Calculated ionisation energy, band gap and electron affinity for sheets that contain selenium

This table records the calculated ionisation energy, band gap and electron affinity for 10 sheets that contain selenium. All calculations were done with SCAN in VASP 6.6.1. Structural relaxation had been carried out earlier with PBE, and the relaxed structures were used as given.

```
crystal    ionisation energy (eV)  band gap (eV)  electron affinity (eV)
SnSeS                        6.50          1.180                   5.324
Bi4Se3S3                     6.34          1.063                   5.277
Sc4Se3S3                     6.90          1.873                   5.027
Sb2Se3                       5.40          0.910                   4.492
Mo2SeS3                      5.98          1.709                   4.267
ScSbTe2Se                    5.48          1.220                   4.263
Ge4Te3Se                     4.42          0.896                   3.527
Ge4TeSe3                     4.55          1.099                   3.447
Ge2TeSe                      4.48          1.043                   3.434
GeSe                         4.74          1.318                   3.421
```

On the whole, the electron affinity was larger where the ionisation energy was higher, although the tendency was not strict. Against this tendency, GeSe had a higher ionisation energy than Ge4Te3Se (4.74 eV against 4.42 eV) but an electron affinity that was smaller (3.421 eV against 3.527 eV).